This memo reports electron affinity, band gap and ionisation energy for 8 films with (0001) faces. All values come from HSEsol calculations in VASP. Before these runs, r2SCAN relaxes each crystal structure.

```
crystal       crystal structure              film  electron affinity (eV)  band gap (eV)  ionisation energy (eV)
Te(0001)                 P3_121             6.0 Å                    5.57            0.5                    6.10
Sn3N4(0001)              P6_3/m             8.6 Å                    5.54            1.0                    6.49
GeO2(0001)               P3_221             7.6 Å                    4.99            4.6                    9.57
Ge(0001)               P6_3/mmc  13.4 Å, H-capped                    3.76            0.9                    4.67
ScInO3(0001)                R-3            19.1 Å                    2.79            4.5                    7.25
Na3Bi(0001)            P6_3/mmc            19.2 Å                    2.78            0.4                    3.19
Y2O3(0001)                P-3m1            17.4 Å                    1.79            5.6                    7.42
C(0001)                P6_3/mmc   8.3 Å, H-capped                    0.75            3.4                    4.17
```

- At 9.57 eV, the ionisation energy of GeO2(0001) is the highest in the set. Na3Bi(0001) has the lowest, 3.19 eV.
- The band gap and the ionisation energy mostly increase together across the table.
- The trend fails for C(0001) against Te(0001): C(0001) leads in band gap (3.4 eV against 0.5 eV), but its ionisation energy is lower (4.17 eV against 6.10 eV).
- Crystals that contain oxygen, 3 in all, average 8.08 eV in ionisation energy, against 4.92 eV for the remainder.